**Density and bulk modulus in crystals of two elements**

This table covers 12 crystals of two elements. It shows density and bulk modulus. Each value is an MEAM result from LAMMPS.

| crystal | density (g/cm³) | bulk modulus (GPa) |
|---|---|---|
| NiCu6 (C2/m) | 8.947 | 148.5 |
| NiCu4 (C2/m) | 8.947 | 151.0 |
| CoCu3 (Cmcm) | 8.811 | 155.9 |
| Co2Cu (C2/m) | 8.749 | 172.1 |
| MnNi3 (Cu3Au type) | 8.495 | 175.1 |
| FeNi2 (I4/mmm) | 8.459 | 177.8 |
| MnCo3 (Cmmm) | 8.548 | 185.4 |
| Ni6Pd (R-3) | 9.398 | 187.7 |
| NiPd (P4mm) | 10.535 | 187.8 |
| AlPt (P2_13) | 12.713 | 220.0 |
| SiC (P6_3mc) | 3.216 | 229.5 |
| Co4Pd (Cmcm) | 9.547 | 233.4 |

Knowing the density of a crystal here does not help predict its bulk modulus. Bulk modulus spans from 148.5 GPa for NiCu6 to 233.4 GPa for Co4Pd. So Co4Pd has the highest bulk modulus and NiCu6 the lowest bulk modulus.